For 15 films that contain nitrogen, the table gives the electron affinity, ionisation energy, surface energy and minimum direct gap as obtained from PBEsol calculations carried out with the unnamed code.

```
crystal          crystal structure    film  electron affinity (eV)  ionisation energy (eV)  surface energy (J/m²)  minimum direct gap (eV)
ZnCN2(110)                   I-42d  15.5 Å                    3.09                    6.14                    0.4                     3.44
AlN(10-10)                wurtzite  13.5 Å                    2.97                    5.72                    2.3                     2.85
Hf2N2O(100)                   C2/m  11.1 Å                    3.02                    4.80                    1.7                     2.13
GaN(110)               zinc blende   6.4 Å                    4.22                    5.86                    1.9                     1.79
Ca2NCl(11-20)                 R-3m  10.9 Å                    1.62                    3.00                    1.0                     1.42
In2AsN(11-20)                 P3m1   3.9 Å                    3.78                    5.17                    0.3                     1.41
InBSbN(11-20)                  R3m   3.6 Å                    3.48                    4.83                    0.5                     1.35
Y2ScGaN4(11-20)                R3m   6.6 Å                    2.06                    3.40                    1.9                     1.33
ScAlN2(110)                 P4/mmm  15.0 Å                    2.60                    3.67                    1.1                     1.07
YSc2InN4(100)                I-4m2   4.6 Å                    2.63                    3.61                    1.0                     0.97
YScInN3(110)                  I4mm   7.0 Å                    2.88                    3.75                    1.0                     0.87
B2PN(11-20)                   P3m1  10.1 Å                    4.19                    4.57                    0.0                     0.73
MgZn2N2(10-11)               P-3m1   5.1 Å                    3.56                    3.80                    1.1                     0.29
YScN2(010)                    C2/m   8.3 Å                    2.68                    2.96                    2.5                     0.28
InN(10-10)                wurtzite  12.3 Å                    4.96                    5.18                    1.4                     0.22
```

Between the electron affinity and the surface energy there is no clear relation in this table. The surface energy ranges from 0.0 J/m² for B2PN(11-20) to 2.5 J/m² for YScN2(010). YSc2InN4(100) and YScN2(010) have nearly the same electron affinity (2.63 eV and 2.68 eV), but clearly different values of surface energy, 1.0 J/m² and 2.5 J/m².